## Results for crystals that contain nitrogen: Fermi velocity and density of states near the Fermi level

Listed are 13 crystals that contain nitrogen with their Fermi velocity and density of states near the Fermi level, as calculated in VASP with PBE. Relaxation of the structures had been done with PBEsol, ahead of the calculations listed here. The mean atomic mass was not calculated but followed from the formula.

| crystal | structure | mean Fermi velocity (×10⁵ m/s) | DOS within 0.2 eV of the Fermi level (states/eV per atom) | mean atomic mass (u) |
|---|---|---|---|---|
| TiRuCN | P4/mmm | 3.35 | 0.84 | 43.7 |
| NbN | NiAs type | 4.73 | 0.20 | 53.5 |
| HfN | NiAs type | 5.06 | 0.25 | 96.2 |
| TiMoCN | P4/mmm | 6.09 | 0.51 | 42.5 |
| HfNbCN | P-6m2 | 6.01 | 0.39 | 74.4 |
| Nb2CN | P-6m2 | 3.65 | 0.51 | 53.0 |
| HfMoN2 | P-3m1 | 3.88 | 0.27 | 75.6 |
| HfMoCN | P3m1 | 3.58 | 0.35 | 75.1 |
| CrMoN2 | Pmm2 | 3.52 | 0.62 | 44.0 |
| Nb2CN | P-3m1 | 4.57 | 0.42 | 53.0 |
| HfTiN2 | P-3m1 | 4.07 | 0.42 | 63.6 |
| ZrCrN2 | P4/mmm | 5.83 | 0.35 | 42.8 |
| NbVN | P3m1 | 4.55 | 0.48 | 52.6 |

Where the mean atomic mass was higher, the density of states near the Fermi level was mostly lower. Against this tendency, Nb2CN (P-6m2) had a higher mean atomic mass than ZrCrN2 (53.0 u and 42.8 u) but a higher density of states near the Fermi level (0.51 states/eV per atom and 0.35 states/eV per atom). Likewise, HfMoCN had a higher mean atomic mass than NbN (75.1 u against 53.5 u), while the density of states near the Fermi level of HfMoCN (0.35 states/eV per atom) was higher than that of NbN (0.20 states/eV per atom). NbN and NbVN had nearly the same mean atomic mass (53.5 u and 52.6 u) but clearly different density of states near the Fermi level: 0.20 states/eV per atom against 0.48 states/eV per atom. Of the crystals listed, 3 contain titanium. Their mean density of states near the Fermi level was 0.59 states/eV per atom, that of the others 0.38 states/eV per atom. At the top of the range in density of states near the Fermi level stood TiRuCN with 0.84 states/eV per atom, and at the bottom NbN with 0.20 states/eV per atom.